Crystals of space group P6_3/mmc that contain sulfur: computed band gap, elastic constant C11 and elastic constant C12

We calculated the band gap, elastic constant C11 and elastic constant C12 of 9 crystals of space group P6_3/mmc that contain sulfur. The method was PBEsol, and the program was the unnamed code. The results are in the table.

| crystal | band gap (eV) | C11 (GPa) | C12 (GPa) |
|---|---|---|---|
| ScInS2 | 0.282 | 96 | 29.1 |
| TlBiS2 | 0.322 | 75 | 34.8 |
| Ga2CS | 0.000 | 239 | 106.8 |
| ScTlS2 | 0.756 | 97 | 33.0 |
| BaTaS3 | 0.000 | 92 | 38.3 |
| GaInS3 | 0.000 | 111 | 81.7 |
| NaLiS2 | 1.213 | 50 | 42.9 |
| AlAuS2 | 1.386 | 113 | 39.6 |
| BaNbS3 | 0.000 | 89 | 38.2 |

Knowing the elastic constant C12 did not help to predict the band gap here. The two were not clearly related.